**Change in volume per atom and density of states near the Fermi level in point defects in crystals that contain lanthanum**

Using PBE as implemented in the unnamed plane-wave code, the change in volume per atom and density of states near the Fermi level were computed for 9 point defects in crystals that contain lanthanum. The table summarizes these values.

\begin{tabular}{lrrrr}
\hline
crystal & crystal structure & defect & change in volume (\%) & DOS within 0.4 eV of the Fermi level (states/eV per atom) \\
\hline
LaCu2Ge2 & I4/mmm & Au-doped, cell of 25 atoms & 1.635 & 0.285 \\
LaPd2Ge2 & I4/mmm & Ba-doped, cell of 25 atoms & 1.837 & 0.621 \\
La5Sb3 & P6\_3/mcm & Sr-doped, cell of 32 atoms & 0.454 & 1.041 \\
LaZn & CsCl type & Sr-doped, cell of 32 atoms & 0.614 & 0.978 \\
LaMn2Si2 & I4/mmm & Ga-doped, cell of 25 atoms & 1.102 & 0.715 \\
La4BiSb & I4mm & As-doped, cell of 30 atoms & -1.200 & 1.202 \\
La2CuO4 & Cmce & Ag-doped, cell of 28 atoms & 6.370 & 0.141 \\
LaAs & rock salt & 12.5\% Ca & -0.735 & 0.326 \\
La5Pb3 & P6\_3/mcm & Al-doped, cell of 32 atoms & -0.614 & 1.126 \\
\hline
\end{tabular}

In this set, Ag-doped La2CuO4 stands at the top in change in volume per atom, with 6.370 %, and As-doped La4BiSb at the bottom, with -1.200 %. A higher density of states near the Fermi level usually goes together with a smaller change in volume per atom in this table. The comparison of Sr-doped LaZn with LaAs with 12.5% Ca runs against this pattern. Although Sr-doped LaZn has a higher density of states near the Fermi level (0.978 states/eV per atom versus 0.326 states/eV per atom), its change in volume per atom of 0.614 % is larger than that of LaAs with 12.5% Ca (-0.735 %).